Ran 12 crystals of space group R3m in GPAW with RPBE+D3. The table lists the resulting lattice parameter a, minimum direct gap and density. Not computed: mean atomic mass. It is fixed by the formula.

```
crystal   a (Å)  minimum direct gap (eV)  density (g/cm³)  mean atomic mass (u)
Bi2Te2Se   4.35                    0.536              7.5                   150
Bi2Te2S    4.32                    0.790              7.3                   141
GaTlTeSe   4.16                    0.218              6.4                   120
Sb2Te2S    4.19                    0.585              5.9                   106
InTe       4.37                    0.256              5.5                   121
InSe       4.09                    0.302              5.3                    97
SiSnC2     3.34                    2.119              5.3                    43
SnPbSbP    4.34                    0.750              5.3                   120
SnPbAsP    4.16                    0.696              5.3                   108
GaInTeSe   4.11                    0.405              5.3                    98
GaSe       3.83                    0.770              4.9                    74
GaInP2     4.05                    0.694              4.3                    62
```

Crystals with a higher density mostly have a higher mean atomic mass too. Not without exceptions. Sb2Te2S is an exception with respect to SnPbSbP. Its density is higher (5.9 g/cm³ against 5.3 g/cm³), but its mean atomic mass is lower (106 u against 120 u). The atoms of SnPbSbP take up more room than those of Sb2Te2S: 37.41 Å³ against 29.86 Å³ per atom. That is why SnPbSbP is less dense even with heavier atoms. Density is mean atomic mass over volume per atom. Largest value of density is for Bi2Te2Se (7.5 g/cm³). Smallest is for GaInP2 (4.3 g/cm³). Mean density for the 6 crystals that contain tellurium: 6.3 g/cm³. For the rest: 5.1 g/cm³.